Results for films that contain calcium: ionisation energy, band gap and mean nearest-neighbour distance

This page gives calculated ionisation energy, band gap and mean nearest-neighbour distance for 16 films that contain calcium. The calculations were done in Quantum ESPRESSO 7.5 at the PBEsol level.

| crystal | crystal structure | film | ionisation energy (eV) | band gap (eV) | mean nearest-neighbour distance (Å) |
|---|---|---|---|---|---|
| CaF2(001) | Pnma | 7.0 Å | 8.1 | 6.8 | 2.23 |
| Ba2CaF6(11-20) | P-3m1 | 8.5 Å | 6.5 | 5.7 | 2.41 |
| CaCl2(311) | fluorite | 10.0 Å | 8.0 | 5.1 | 2.65 |
| Sr2Ca3Cl10(001) | – | 10 Å, Sr at the surface | 6.2 | 4.7 | 2.71 |
| KCaCO3F(11-20) | P-6m2 | 7.6 Å | 5.8 | 4.0 | 1.76 |
| Ba2CaB2O6(100) | C2/m | 8.4 Å | 4.2 | 3.1 | 1.70 |
| Ca2SnO4(010) | Pbam | 9.7 Å | 5.2 | 2.7 | 2.12 |
| CaSe(001) | rock salt | 8.8 Å | 4.8 | 2.1 | 2.90 |
| CaC2(110) | I4/mmm | 16.2 Å | 4.9 | 1.1 | 1.69 |
| SrCaPCl(110) | P4/mmm | 6.1 Å | 3.6 | 1.0 | 2.85 |
| CaAlAs(11-20) | P3m1 | 4.0 Å | 3.8 | 0.6 | 2.60 |
| BaCa2As2(100) | Cmc2_1 | 9.3 Å | 3.1 | 0.5 | 2.90 |
| Ca4SbAsO(100) | I4mm | 9.1 Å | 2.8 | 0.3 | 2.54 |
| CaPbS2(11-20) | R-3m | 6.1 Å | 3.9 | 0.3 | 2.79 |
| CaLiN(010) | Pnma | 3.6 Å | 2.4 | 0.2 | 2.02 |
| CaMnO3(100) | Pnma | 7.9 Å | 5.5 | 0.2 | 1.91 |

The ionisation energy and the mean nearest-neighbour distance show no obvious trend against each other in this set.